For 7 point defects in crystals that contain gallium, defect formation energy, outward shift of the neighbours and maximum shift of a host atom were calculated with PBEsol using VASP. The results are given below.

| crystal | crystal structure | defect | defect formation energy (eV) | mean outward shift of neighbours (Å) | max. shift of a host atom (Å) |
|---|---|---|---|---|---|
| AlGaInAs3 | Pm | As-on-Ga antisite (site 2 of 2), cell of 24 atoms | 1.916 | 0.1 | 0.112 |
| GaInAs2 | Cm | In-on-Ga antisite (site 1 of 3), cell of 24 atoms | 0.158 | 0.1 | 0.128 |
| GaIn3Cd2O8 | R-3m | Ga-on-In antisite, cell of 28 atoms | -0.575 | -0.1 | 0.138 |
| Al2GaInSb4 | P3m1 | In-on-Ga antisite, cell of 32 atoms | 0.094 | 0.1 | 0.159 |
| Nb4GaS8 | F-43m | Nb vacancy, cell of 25 atoms | 3.893 | 0.0 | 0.160 |
| Al2Ga5As7 | R3m | Ga vacancy (site 4 of 5), cell of 41 atoms | 3.243 | -0.3 | 0.309 |
| GaIn2Sb3 | P3m1 | In vacancy (site 1 of 2), cell of 23 atoms | 2.108 | -0.4 | 0.473 |

The largest maximum shift of a host atom in the table belongs to the In vacancy in GaIn2Sb3 (0.473 Å), the smallest to the As-on-Ga antisite in AlGaInAs3 (0.112 Å). Crystals with a larger maximum shift of a host atom mostly have a smaller outward shift of the neighbours. The In-on-Ga antisite in Al2GaInSb4 and the Ga-on-In antisite in GaIn3Cd2O8 deviate from this tendency. The In-on-Ga antisite in Al2GaInSb4 has the larger maximum shift of a host atom of the two (0.159 Å against 0.138 Å), yet its outward shift of the neighbours is larger than that of the Ga-on-In antisite in GaIn3Cd2O8 (0.1 Å against -0.1 Å). All defects are treated as neutral, with energies given for exchange of atoms with the pure elements.